Calculated defect formation energy and outward shift of the neighbours for point defects in crystals that contain bromine

This record gives calculated defect formation energy and outward shift of the neighbours for 6 point defects in crystals that contain bromine. The calculations were run in CP2K with PBE.

| crystal | crystal structure | defect | defect formation energy (eV) | mean outward shift of neighbours (Å) |
|---|---|---|---|---|
| CsScBr2Cl | Cmmm | Sc vacancy, +2.25% biaxial strain in the (110) plane, cell of 29 atoms | −1.3 | 0.157 |
| RbTiPBr2 | P-6m2 | Ti-on-P antisite, cell of 35 atoms | 2.7 | 0.155 |
| NaBr | R-3m | Na vacancy, +1.5% biaxial strain in the (111) plane, cell of 31 atoms | 1.0 | 0.105 |
| Cs2InAgBr6 | Fm-3m | Cs vacancy, cell of 29 atoms | 4.8 | 0.089 |
| Rb2PtBr6 | Fm-3m | Br vacancy, cell of 35 atoms | 1.4 | −0.028 |
| LiBr | I4/mmm | Li-on-Br antisite, +2% biaxial strain in the (001) plane, cell of 32 atoms | 8.1 | −0.163 |

A larger outward shift of the neighbours mostly went together with a lower defect formation energy. The Ti-on-P antisite in RbTiPBr2 and the Na vacancy in NaBr went against this trend. The Ti-on-P antisite in RbTiPBr2 had the larger outward shift of the neighbours of the two (0.155 Å against 0.105 Å), yet its defect formation energy was higher: 2.7 eV against 1.0 eV. The outward shift of the neighbours of the Sc vacancy in CsScBr2Cl (0.157 Å) was close to that of the Ti-on-P antisite in RbTiPBr2 (0.155 Å), while the defect formation energy differed markedly, at −1.3 eV and 2.7 eV. Only neutral defects were considered. The energies given assumed that atoms were exchanged with the pure elements.